Here we have 7 point defects in crystals that contain sulfur. For each one, the maximum shift of a host atom, gap between filled and empty levels, defect formation energy and outward shift of the neighbours were calculated with PBEsol in VASP.

| crystal | crystal structure | defect | max. shift of a host atom (Å) | gap between filled and empty levels (eV) | defect formation energy (eV) | mean outward shift of neighbours (Å) |
|---|---|---|---|---|---|---|
| ZnS | R3m | S vacancy (site 3 of 4), cell of 31 atoms | 0.546 | 1.694 | 2.1 | -0.221 |
| Zn6TeSe3S2 | P3m1 | S vacancy (site 1 of 2), cell of 35 atoms | 0.726 | 0.366 | 3.7 | -0.201 |
| Cd8SeS7 | Cmmm | S vacancy (site 3 of 3), cell of 31 atoms | 0.570 | 0.000 | 2.1 | -0.069 |
| SnS2 | Fd-3m | S-on-Sn antisite, cell of 24 atoms | 0.151 | 0.844 | 3.4 | -0.120 |
| Mg4TeSe2S | Cm | S-on-Te antisite, cell of 32 atoms | 0.275 | 2.085 | -1.2 | -0.260 |
| Hg2SeS | P3m1 | S-on-Se antisite, cell of 36 atoms | 0.104 | 0.000 | 0.0 | -0.087 |
| Pb5SeS4 | R-3m | Se-on-S antisite (site 2 of 2), cell of 30 atoms | 0.059 | 0.157 | 0.1 | 0.058 |

Put the gap between filled and empty levels next to the outward shift of the neighbours. Where the gap between filled and empty levels is larger, the outward shift of the neighbours is mostly smaller. The Se-on-S antisite in Pb5SeS4 and the S-on-Se antisite in Hg2SeS break the pattern. The gap between filled and empty levels of the Se-on-S antisite in Pb5SeS4 is larger: 0.157 eV against 0.000 eV. But its outward shift of the neighbours is larger: 0.058 Å against -0.087 Å. The defects here are neutral. Their energies are for atoms exchanged with the pure elements.